Crystals that contain iron: density and maximum atomic spin moment

For this report I calculated the density and maximum atomic spin moment of 19 crystals that contain iron, using AM05 in SIESTA, and the results are gathered in the table below. The column for mean atomic mass follows from the formula alone and did not need any calculation.

\begin{tabular}{lrrrr}
\hline
crystal & structure & mean atomic mass (u) & density (g/cm³) & max. spin moment of an atom (μB) \\
\hline
K2FeCuH6 & P4/mmm & 20.36 & 3.127 & 1.98 \\
NaFeO2 & C2/m & 27.71 & 4.368 & 3.60 \\
LiFe2CuO6 & R32 & 27.82 & 5.231 & 1.94 \\
Mn3FeF8 & P2/m & 31.05 & 4.150 & 4.56 \\
K2FeCuCl6 & P4/mmm & 41.03 & 2.941 & 3.58 \\
Ba2NbFeO6 & P4/mmm & 51.94 & 6.527 & 3.33 \\
MnFe2 & Fmmm & 55.54 & 8.648 & 2.10 \\
Fe3Ni & Cu3Au type & 56.56 & 8.992 & 1.72 \\
Fe2Co & Fmmm & 56.87 & 8.624 & 2.48 \\
MnFe4Co3 & P4/mmm & 56.89 & 8.686 & 2.67 \\
FeNi2 & Cmmm & 57.74 & 9.031 & 2.62 \\
Ba2TaFeO6 & Fm-3m & 60.74 & 7.592 & 3.94 \\
FeRuBi2O6 & R3 & 67.09 & 9.148 & 3.64 \\
FeRuBi2O6 & C2/m & 67.09 & 9.179 & 3.19 \\
FeBr2 & rutile & 71.88 & 4.974 & 3.53 \\
Fe4Co3Pt & P4/mmm & 74.41 & 10.685 & 2.77 \\
FeRu2Sn & Heusler & 94.17 & 10.697 & 3.13 \\
Fe2Pt & P-3m1 & 102.26 & 13.139 & 2.77 \\
FePt & CsCl type & 125.46 & 15.218 & 2.99 \\
\hline
\end{tabular}

Of the crystals in the table, Mn3FeF8 has the largest maximum atomic spin moment (4.56 μB) and Fe3Ni has the smallest maximum atomic spin moment (1.72 μB). For these crystals, the maximum atomic spin moment and the density seem to vary independently of each other. K2FeCuCl6 and FeRuBi2O6 (R3) have almost the same maximum atomic spin moment (3.58 μB and 3.64 μB), but their density differs clearly, at 2.941 g/cm³ and 9.148 g/cm³.